The following table holds results for 10 crystals of space group I4/mcm, namely their formation energy and volume per atom. These were computed with PBEsol in VASP. Unlike the other columns, the mean atomic mass needs no calculation, since it is fixed by the formula alone.

| crystal | mean atomic mass (u) | formation energy (eV/atom) | volume per atom (Å³) |
|---|---|---|---|
| YGaO3 | 41.3 | -2.74 | 10.86 |
| V5SiB2 | 38.1 | -0.74 | 10.93 |
| CaMoO3 | 36.8 | -2.47 | 11.72 |
| PbTiO3 | 60.6 | -2.40 | 12.05 |
| AgAuF4 | 63.5 | -1.07 | 14.46 |
| BaPbO3 | 78.5 | -1.79 | 15.63 |
| MnSn2 | 97.5 | -0.06 | 18.76 |
| PdSi | 67.3 | -0.42 | 19.25 |
| Y5Pd2Bi | 108.3 | -0.72 | 25.33 |
| LiInTe2 | 94.2 | -0.48 | 28.05 |

The mean atomic mass mostly follows the volume per atom, so that a larger volume per atom tends to come with a higher mean atomic mass. YGaO3 and CaMoO3 are one counterexample. The volume per atom of CaMoO3 (11.72 Å³) is larger than that of YGaO3 (10.86 Å³), but the mean atomic mass of CaMoO3 (36.8 u) is lower than that of YGaO3 (41.3 u). At 28.05 Å³, the volume per atom of LiInTe2 is the largest in this set, while YGaO3 has the smallest volume per atom, 10.86 Å³.